We calculated the effective hole mass, effective electron mass and density of 7 crystals of three elements. The method was SOGGA. The calculations ran in VASP. The mean atomic mass comes from the formula alone. No calculation was needed for it.

| crystal | structure | mean atomic mass (u) | hole mass (mₑ) | electron mass (mₑ) | density (g/cm³) |
|---|---|---|---|---|---|
| LaLuO3 | P-6m2 | 72.4 | 1.7 | 0.49 | 6.2 |
| NaGaSe2 | I-42d | 62.7 | 0.4 | 0.19 | 4.1 |
| Mg3BeSe4 | P-43m | 49.7 | 0.5 | 0.19 | 3.5 |
| LaScO3 | P-6m2 | 46.4 | 1.5 | 0.51 | 4.2 |
| MgBe3Se4 | P-43m | 45.9 | 0.4 | 0.40 | 4.0 |
| MgCdO2 | P4/nmm | 42.2 | 0.7 | 0.21 | 6.2 |
| TeSeO6 | R-3 | 37.8 | 2.2 | 0.43 | 6.0 |

4 crystals in the table contain oxygen. Their mean effective hole mass is 1.5 mₑ. The mean for the others is 0.4 mₑ. Crystals with a larger effective hole mass mostly have a larger effective electron mass as well. An exception is TeSeO6. Its effective hole mass of 2.2 mₑ is larger than the 1.5 mₑ of LaScO3. Its effective electron mass of 0.43 mₑ is smaller than the 0.51 mₑ of LaScO3.